### Calculated maximum gap near the Fermi level and change in volume per atom of point defects in crystals that contain bismuth

The table below lists the maximum gap near the Fermi level and change in volume per atom I have calculated so far for 11 point defects in crystals that contain bismuth, using PBEsol in the unnamed plane-wave code.

```
crystal    crystal structure                      defect  max. gap near the Fermi level (eV)  change in volume (%)
Li3Bi                  Fm-3m   S-doped, cell of 32 atoms                               0.322                 −2.32
SrBi2O6                P-31m  Se-doped, cell of 27 atoms                               0.346                  4.45
LaBiTe2O              P4/nmm  Se-doped, cell of 30 atoms                               0.543                 −1.16
BiFeO3                   R3c   P-doped, cell of 40 atoms                               0.759                  0.86
Li3BiO4                 P2/c                     4.17% F                               1.041                  1.10
Mg2BiAsO6               Cmcm                     4.17% P                               1.625                  2.33
Al4Bi2O9                Pbam  Se-doped, cell of 30 atoms                               1.886                  5.31
AgMo2BiO8                I-4   W-doped, cell of 24 atoms                               2.022                  0.25
GeBi2O5               Cmc2_1  Si-doped, cell of 32 atoms                               2.414                 −0.91
Bi2S3O12                C2/c  Ti-doped, cell of 34 atoms                               2.813                  0.48
InBiO3                   R3c  Ga-doped, cell of 40 atoms                               2.978                 −1.77
```

Among these results, S-doped Li3Bi has the smallest maximum gap near the Fermi level (0.322 eV) and Ga-doped InBiO3 the largest maximum gap near the Fermi level (2.978 eV). I see no clear relation between maximum gap near the Fermi level and change in volume per atom in this table.